**Computed values of distance to the site's neighbours and change in volume per atom for nitrogen-doped crystals**

The following table contains distance to the site's neighbours and change in volume per atom for 11 nitrogen-doped crystals. The values were calculated with VASP 6.6.1 at the r2SCAN level.

```
crystal    crystal structure                     defect  mean distance to neighbours (Å)  change in volume (%)
Sr2TiRuO6             P4/mmm  N-doped, cell of 40 atoms                             1.78                  0.12
SiC                     P3m1  N-doped, cell of 40 atoms                             1.92                 −0.54
WO3                ReO3 type  N-doped, cell of 32 atoms                             1.93                  0.60
LiTi2O4                 Imm2  N-doped, cell of 35 atoms                             1.98                  0.88
Al4As3P                 Amm2  N-doped, cell of 32 atoms                             2.02                 −3.94
Ba3Ti2O7                Fmm2  N-doped, cell of 24 atoms                             2.08                  0.64
AlGa2SbP2               P3m1  N-doped, cell of 24 atoms                             2.09                 −4.04
Zn2CdO3               P6_3mc  N-doped, cell of 36 atoms                             2.10                  0.00
Sn2TeS3                 Ima2  N-doped, cell of 24 atoms                             2.12                 −5.11
LuH2                fluorite  N-doped, cell of 24 atoms                             2.16                  2.97
Hf2SnC              P6_3/mmc  N-doped, cell of 32 atoms                             2.27                 −0.76
```

Within this set of crystals, the distance to the site's neighbours shows no evident dependence on the change in volume per atom. A mean change in volume per atom of 0.45 % is found for the 5 crystals that contain oxygen, compared with −1.90 % for the remainder.